For 14 point defects in crystals that contain sodium, the table gives the change in volume per atom and distance to the site's neighbours as calculated with CHGNet 0.3.0 in the chgnet package.

```
crystal      crystal structure                                                             defect  change in volume (%)  mean distance to neighbours (Å)
Na2AgSb                   Cmcm                                                             25% Ge                -3.802                            2.607
NaMnO2                    C2/m                                         Ti-doped, cell of 32 atoms                 0.674                            1.978
KNa2AuO2                  Pnnm                                                           12.5% Cl                10.824                            2.784
NaCrO2                    R-3m                                          S-doped, cell of 28 atoms                 5.763                            2.300
Na2TaNbO6                   R3                                         Hf-doped, cell of 40 atoms                 1.428                            2.098
Na3BiSe4                 I-43m                                         Ge-doped, cell of 32 atoms                 0.358                            2.385
NaTi2O3                  P-3m1                                                            16.7% F                 2.100                            2.268
NaSbSe2                   R-3m                                          P-doped, cell of 64 atoms                 0.534                            2.982
Na6S2ClO8F               Fm-3m                                         Pb-doped, cell of 36 atoms                 3.293                            2.529
Na4AgCl5                  Immm                                         Te-doped, cell of 30 atoms                 2.953                            2.967
Na4Li2MnCl8             I4/mmm                                         Br-doped, cell of 30 atoms                 1.438                            2.855
Na2MgZnAs2               P-4m2  Ag-doped, −2% biaxial strain in the (001) plane, cell of 24 atoms                 0.674                            2.808
NaTiO2                     R3m                                         Co-doped, cell of 28 atoms                 0.710                            2.180
NaMgBO3                   C2/c                                                           16.7% Ge                 4.234                            1.758
```

In this table, change in volume per atom and distance to the site's neighbours show no clear relation. The 8 crystals that contain oxygen have a mean change in volume per atom of 3.628 %, the others one of 0.359 %.